Calculated maximum atomic spin moment and gap between filled and empty levels of point defects in crystals that contain tin

This table contains maximum atomic spin moment and gap between filled and empty levels of 14 point defects in crystals that contain tin. The values come from PBE calculations run in CP2K 2026.2. The crystal structures were relaxed with r2SCAN beforehand.

```
crystal      crystal structure                                               defect  max. spin moment of an atom (μB)  gap between filled and empty levels (eV)
ZrSnS4                    Imma  S vacancy (next to 1 Sn and 2 Zr), cell of 23 atoms                               0.0                                     0.000
Mg2SiSnO6                   R3                           Ga-doped, cell of 40 atoms                               0.1                                     0.000
SrSnB2O6                   R-3                           Bi-doped, cell of 40 atoms                               0.3                                     0.233
Si4SnC5                  I-4m2            C vacancy (site 1 of 3), cell of 49 atoms                               0.4                                     0.017
Rb2SnBr3Cl3               Fmm2                    Cl interstitial, cell of 37 atoms                               0.5                                     0.287
BaSnP2O8                  C2/m                                               25% Si                               0.6                                     0.000
KSn2Cl5                 I4/mcm                                             12.5% In                               0.6                                     0.378
Si7Sn                    I-42m                           Co-doped, cell of 32 atoms                               0.8                                     0.000
HfSn3S8                   R-3m              far pair of P dopants, cell of 48 atoms                               0.8                                     0.196
HfGe2SnO8                  I-4           Ge vacancy (site 1 of 2), cell of 23 atoms                               0.8                                     0.760
GeSn3O8                   Cmmm                            V-doped, cell of 24 atoms                               1.1                                     0.531
HfSn3O8                   Pmmm                            V-doped, cell of 24 atoms                               1.1                                     0.398
Hf2SiSnO8                I-4m2                            V-doped, cell of 24 atoms                               1.2                                     0.000
Si5SnC6                   P31m                           Fe-doped, cell of 36 atoms                               3.3                                     0.000
```

In this table, gap between filled and empty levels and maximum atomic spin moment appear unrelated. Fe-doped Si5SnC6 has the largest maximum atomic spin moment, at 3.3 μB. The S vacancy in ZrSnS4 has the smallest, at 0.0 μB.